Formation energy, maximum atomic spin moment and band gap on the k-point mesh across crystals that contain caesium

For this table we took 10 crystals that contain caesium and ran PBE+U calculations in VASP to get their formation energy, maximum atomic spin moment and band gap on the k-point mesh. Gaps under 0.1 eV are given as zero.

```
crystal	structure	formation energy (eV/atom)	max. spin moment of an atom (μB)	gap on the k-point mesh (eV)
CsMnBe3F9	P-6c2	-3.41	4.7	5.11
CsBe3NiF9	P-6c2	-3.27	1.9	6.28
Cs2RbFe2F7	I4/mmm	-2.82	3.8	3.69
CsNa3Mn2F12	P-4m2	-2.79	3.0	3.22
Cs2NaGdCl6	Fm-3m	-2.53	6.8	4.96
Cs2V5O13	I4mm	-2.42	1.0	1.62
Cs2V2CrO8	Pba2	-2.30	2.1	1.25
Cs2K4Mn2O7	Pc	-1.74	2.9	1.31
Cs2Rb6VO6	P6_3cm	-1.61	0.0	0.00
CsK2Fe2O4	Cmcm	-1.57	3.7	0.99
```

We saw band gap on the k-point mesh run against formation energy in the main, so that a higher formation energy usually went with a smaller band gap on the k-point mesh. Take CsBe3NiF9 and CsMnBe3F9. CsBe3NiF9 had a higher formation energy (-3.27 eV/atom vs. -3.41 eV/atom) but a larger band gap on the k-point mesh (6.28 eV vs. 5.11 eV), which went against the trend. We grouped together the 5 crystals that contain oxygen. Their band gap on the k-point mesh averaged 1.03 eV, while the other crystals averaged 4.65 eV.